Here 13 crystals that contain oxygen are compared by their density and Young's modulus, each value calculated with PBEsol as implemented in VASP.

```
crystal       structure  density (g/cm³)  Young's modulus (GPa)
TiSi3O8            Pmmm            4.220                    420
BaZrAl2O6        P2_1/c            4.625                    174
Mg6WTeO12           R-3            4.908                    176
ScGaCu2O4          C2/m            5.372                    134
Mg2ZnCdTe2O2         Pm            5.427                     59
Y2SeO2            P-3m1            5.686                    168
Cd2GeO4           I-42d            5.962                     52
BaTi2SnO6        P4/mmm            6.061                    248
Ba2CaPbO         P4/mmm            6.111                     68
Li2LuInO4         I-4m2            6.897                    131
BaSrHfTiO6        F-43m            6.934                    271
Sn3PbO8            Immm            7.545                    194
TaCuO3             R-3c            8.871                    157
```

No clear connection between density and Young's modulus can be read from these values. Splitting the table helps. For the 3 crystals that contain titanium, the mean Young's modulus is 313 GPa, and for the remaining ones it is 131 GPa. Reading down the column, TiSi3O8 has the highest Young's modulus, 420 GPa, and Cd2GeO4 the lowest, 52 GPa.